For 14 point defects in crystals that contain hafnium, change in volume per atom and distance to the site's neighbours were calculated with PET-OMat-S, using UPET. The results are tabulated below.

| crystal | crystal structure | defect | change in volume (%) | mean distance to neighbours (Å) |
|---|---|---|---|---|
| HfV2 | cubic Laves | Mn-doped, cell of 24 atoms | -1.92 | 2.9996 |
| Zr2HfCN2 | P3m1 | V-doped, cell of 24 atoms | -1.78 | 2.2678 |
| ZrHf2CN2 | I4mm | 10% Ti | -0.89 | 2.2793 |
| ZrHfN2 | P3m1 | 8.33% Ta | -0.60 | 2.2465 |
| ZrHf2SnO8 | Pmmm | Nb-doped, cell of 24 atoms | -0.41 | 2.0607 |
| HfP | P6_3/mmc | S-doped, cell of 32 atoms | -0.25 | 2.5777 |
| ZrHfTi2Si8 | Cm | Ta-doped, cell of 24 atoms | 0.53 | 2.7143 |
| ZrHf2C3 | Immm | B-doped, cell of 30 atoms | 0.67 | 2.3826 |
| HfO2 | Pca2_1 | 25% Zr | 0.75 | 2.1754 |
| Hf2S | P6_3/mmc | Se-doped, cell of 24 atoms | 1.06 | 2.7001 |
| Mg2HfSiAs4 | I-4 | In-doped, cell of 32 atoms | 2.11 | 2.6496 |
| HfZn2SnO6 | R3 | 25% Ag | 2.35 | 2.2069 |
| Na2HfZnO4 | C2/m | 16.7% La | 2.78 | 2.3612 |
| HfTiN2 | C2 | 16.7% Bi | 3.58 | 2.3925 |

The table gives no clear connection between distance to the site's neighbours and change in volume per atom.